Calculated linear thermal expansion coefficient at 300 K, formation energy and Grüneisen parameter of crystals that contain germanium

We ran PET-OMAD-S calculations in UPET for 8 crystals that contain germanium and report their linear thermal expansion coefficient at 300 K, formation energy and Grüneisen parameter in the following table.

```
crystal           structure  linear thermal expansion at 300 K (×10⁻⁶/K)  formation energy (eV/atom)  Grüneisen parameter at 300 K
SiGe                  P-3m1                                          3.5                      0.0169                          0.47
Si5Ge                 I-4m2                                          2.5                      0.0048                          0.37
LiTlGe         half-Heusler                                         23.3                     −0.0997                          1.64
Mg8Si3Ge              Pm-3m                                         14.1                     −0.1934                          1.23
Hf3Ge                 Pm-3n                                          9.4                     −0.2974                          1.51
Li2AuGe               F-43m                                         21.8                     −0.5100                          1.80
Ba3Al3SiGe2H3            R3                                         14.6                     −0.5272                          1.30
LaAlGe               I4_1md                                         16.5                     −0.6546                          2.12
```

As a rule, the Grüneisen parameter tends to be smaller where the formation energy is higher. Against the tendency, the Grüneisen parameter of LiTlGe is larger than that of Ba3Al3SiGe2H3 (1.64 against 1.30), even though LiTlGe has the higher formation energy (−0.0997 eV/atom against −0.5272 eV/atom). SiGe has the highest formation energy in the table, 0.0169 eV/atom, and LaAlGe the lowest, −0.6546 eV/atom.